Calculated band gaps across crystals of space group R3m

Calculations with HSE06 in the unnamed code supplied the band gaps shown here for 11 crystals of space group R3m. Prior to these calculations, r2SCAN was used to relax the structures. Mean atomic mass is not a calculated result but follows from the chemical formula.

\begin{tabular}{lrr}
\hline
crystal & mean atomic mass (u) & band gap (eV) \\
\hline
Al2O3 & 20.4 & 6.0 \\
Sc2O3 & 27.6 & 4.6 \\
Ga2O3 & 37.5 & 3.8 \\
In2O3 & 55.5 & 2.0 \\
Ga2In5N7 & 58.0 & 0.8 \\
Al3InBAs5 & 58.1 & 0.3 \\
Ti2SiN & 34.5 & 0.0 \\
V2AlC & 35.2 & 0.0 \\
AlB3As2P2 & 33.9 & 0.0 \\
KLiBi2O6 & 56.0 & 0.0 \\
Ti2AlC & 33.7 & 0.0 \\
\hline
\end{tabular}

For Al2O3 6.0 eV, Ga2O3 3.8 eV, In2O3 2.0 eV, where one element moves down its group, the band gap goes down at every step. Between band gap and mean atomic mass, the table shows no evident link. Mean band gap: 3.3 eV for the 5 crystals that contain oxygen, 0.2 eV for the others.